### Data for crystals of space group Pm: Young's modulus, longitudinal speed of sound, transverse speed of sound and density

This table holds calculated Young's modulus, longitudinal speed of sound, transverse speed of sound and density for 10 crystals of space group Pm. I ran the calculations in UPET at the PET-MAD-S 1.6 level.

| crystal | Young's modulus (GPa) | longitudinal speed of sound (km/s) | transverse speed of sound (km/s) | density (g/cm³) |
|---|---|---|---|---|
| TiNb2MoS8 | 149.7 | 6.15 | 3.878 | 4.255 |
| Al3GaSb4 | 71.2 | 4.43 | 2.498 | 4.505 |
| Al6In2As5N3 | 125.1 | 5.88 | 3.272 | 4.581 |
| Mg3Zn5Te8 | 48.1 | 3.69 | 1.947 | 4.855 |
| AlGa7Sb4As4 | 87.0 | 4.45 | 2.583 | 5.233 |
| AlGa5As3N3 | 144.5 | 5.79 | 3.230 | 5.437 |
| Cd10Te8SeS | 34.6 | 3.19 | 1.511 | 5.591 |
| Sn2Te2SeS | 27.1 | 2.53 | 1.361 | 5.645 |
| TiVSiGe | 129.9 | 5.85 | 2.906 | 5.756 |
| Y2ScAl2In3N8 | 254.8 | 7.09 | 3.933 | 6.444 |

The density ranges from 4.255 g/cm³ for TiNb2MoS8 to 6.444 g/cm³ for Y2ScAl2In3N8. Sorting the crystals by transverse speed of sound does not bring their density into any recognisable order. The crystals TiNb2MoS8 and Y2ScAl2In3N8 have nearly the same transverse speed of sound (3.878 km/s and 3.933 km/s), but their density differs clearly: 4.255 g/cm³ against 6.444 g/cm³.